Maximum atomic spin moments across a set of crystals that contain magnesium

In this section we turn to 8 crystals that contain magnesium, whose maximum atomic spin moments were calculated with PBEsol+U using VASP 6.6.1 and are set out in the table below. It should be said that the structures were not relaxed in these calculations but had been relaxed beforehand with PBEsol. The column of mean atomic masses is derived from the formulae and does not depend on the calculations.

```
crystal     structure  max. spin moment of an atom (μB)  mean atomic mass (u)
GdMgGa          P-62m                             6.916                 83.76
MgFe2O4      I4_1/amd                             4.368                 28.57
MgFe2O4        spinel                             4.314                 28.57
LiMgFe4O8       F-43m                             4.213                 27.33
Mg3FeF8          Cmmm                             3.811                 23.40
MgCoO2         Pmn2_1                             2.665                 28.81
MgTi2NiO6          R3                             1.742                 27.47
Mg2CuHg3O6       C2/m                             0.786                 67.49
```

Among these crystals the maximum atomic spin moment is largest for GdMgGa, at 6.916 μB, and smallest for Mg2CuHg3O6, at 0.786 μB. In this table the mean atomic mass does not follow the maximum atomic spin moment in any evident manner.